# Sheets that contain iodine: electron affinity and band gap

The table below lists the electron affinity and band gap of 16 sheets that contain iodine, calculated with HSE06 in VASP. All structures had been relaxed with PBE+D3(BJ) before these calculations were made.

| crystal | form | electron affinity (eV) | band gap (eV) |
|---|---|---|---|
| CdPbI4 | 2 layers | 3.604 | 3.048 |
| AgI | 2 layers | 3.502 | 2.701 |
| NbIBrO | 2 layers | 4.219 | 1.822 |
| InAgI4 | 2 layers | 4.811 | 1.463 |
| SbI3 | 2 layers | 3.812 | 2.681 |
| CdI2 | 3 layers | 3.640 | 3.276 |
| LaIO | single layer | 2.415 | 4.818 |
| PbI2 | 4 layers | 3.645 | 3.018 |
| AlCuI4 | 3 layers | 4.165 | 1.476 |
| MgI2 | parallel, I over Mg | 2.608 | 4.394 |
| Cd2AsI | single layer | 3.502 | 1.073 |
| BiI3 | single layer | 3.784 | 3.307 |
| BiSbI6 | 2 layers | 3.806 | 2.837 |
| CuI | 2 layers | 2.489 | 3.084 |
| Bi2PICl2 | 2 layers | 3.865 | 1.608 |
| SrIF | 2 layers | 1.825 | 5.572 |

The electron affinity and the band gap tend to run in opposite directions: where the electron affinity is larger, the band gap is usually smaller. Compare BiSbI6 and Cd2AsI: the electron affinity is 3.806 eV for BiSbI6 and 3.502 eV for Cd2AsI, so BiSbI6 has the larger electron affinity. Its band gap, however, is larger: 2.837 eV against 1.073 eV. A further exception is BiI3. Its electron affinity is larger than that of AgI (3.784 eV against 3.502 eV), yet its band gap is larger (3.307 eV against 2.701 eV). At one end of the electron affinity range stands InAgI4 with 4.811 eV. At the other end stands SrIF with 1.825 eV.